## Table of volume per atom and maximum atomic spin moment for crystals of three elements

Below are calculated volume per atom and maximum atomic spin moment for 8 crystals of three elements. Method: PBE, program: VASP. No calculation is behind the mean atomic mass. It is read off the formula.

| crystal | volume per atom (Å³) | max. spin moment of an atom (μB) | mean atomic mass (u) |
|---|---|---|---|
| Sc3NiGe3 (Pnma) | 17.76 | 0.00 | 58.78 |
| NbGa3Ni12 (P4/mmm) | 11.66 | 0.30 | 62.90 |
| CuSn3O4 (P4/mmm) | 17.46 | 0.40 | 60.46 |
| CrRe7Ge14 (Cm) | 15.52 | 1.12 | 107.83 |
| InCoCu (P6_3/mmc) | 14.72 | 1.27 | 79.10 |
| V3Fe3B (Fd-3m) | 11.56 | 1.67 | 47.31 |
| LuMn4Al8 (I4/mmm) | 14.86 | 1.72 | 46.97 |
| MnAlO3 (P-1) | 9.65 | 3.53 | 25.98 |

The volume per atom runs from 9.65 Å³ for MnAlO3 up to 17.76 Å³ for Sc3NiGe3. On the whole, volume per atom goes down as maximum atomic spin moment goes up: where the maximum atomic spin moment is larger, the volume per atom tends to be smaller. CrRe7Ge14 and NbGa3Ni12 go against this. CrRe7Ge14 has the larger maximum atomic spin moment of the two (1.12 μB against 0.30 μB), yet its volume per atom is larger: 15.52 Å³ against 11.66 Å³.